## Volume per atom and density of crystals of space group R-3m that contain iridium

For 12 crystals of space group R-3m that contain iridium, the table gives the volume per atom and density as calculated with SevenNet-0 in SevenNet. Unlike the other columns, the mean atomic mass comes directly from the formula rather than from the calculations.

```
crystal     volume per atom (Å³)  mean atomic mass (u)  density (g/cm³)
IrRu                        14.3                 146.6             17.1
CoIr                        12.7                 125.6             16.4
NiIr                        12.9                 125.5             16.2
IrMo                        15.1                 144.1             15.8
Co3Ir2                      12.5                 112.2             15.0
IrRu3                       14.2                 123.9             14.5
Cu3Ir                       13.0                  95.7             12.3
LiCoIrSi                    11.6                  71.5             10.3
Al4NiIr2Ru                  13.5                  81.5             10.1
Al4Ni2IrRu                  12.9                  64.8              8.3
Sr2Ir3O8                    14.4                  67.7              7.8
Ca2Ir3O8                    13.4                  60.4              7.5
```

We find no clear connection between the mean atomic mass and the volume per atom of these crystals. With 15.1 Å³, IrMo tops the table in volume per atom, and LiCoIrSi comes last with 11.6 Å³.